The following table reports the volume per atom, lattice parameter c and elastic constant C33 of 9 crystals of space group P6_222. All values were computed at the PET-OMAD-S level with UPET 0.3.1.

```
crystal  volume per atom (Å³)   c (Å)  C33 (GPa)
CrSi2                   11.60  6.3171     383.86
VSi2                    12.45  6.3198     396.48
MoSi2                   13.22  6.5663     364.07
WSi2                    13.32  6.6079     372.34
TaSi2                   14.31  6.5516     391.15
NbGe2                   15.87  6.7500     321.51
MoSn2                   19.08  7.3730     251.97
MoPb2                   21.73  7.4961     190.45
WPb2                    21.73  7.5823     194.21
```

In general, a larger lattice parameter c is accompanied by a lower elastic constant C33. An exception is VSi2: its lattice parameter c (6.3198 Å) is larger than that of CrSi2 (6.3171 Å), yet its elastic constant C33 (396.48 GPa) is higher than that of CrSi2 (383.86 GPa). The highest elastic constant C33 in the table is that of VSi2, at 396.48 GPa, whereas MoPb2, at 190.45 GPa, has the lowest. The series CrSi2 383.86 GPa, MoSi2 364.07 GPa, WSi2 372.34 GPa shows no monotonic trend in the elastic constant C33 down the group. Separating the 5 crystals that contain silicon from the others gives mean values of the elastic constant C33 of 381.58 GPa and 239.53 GPa, respectively.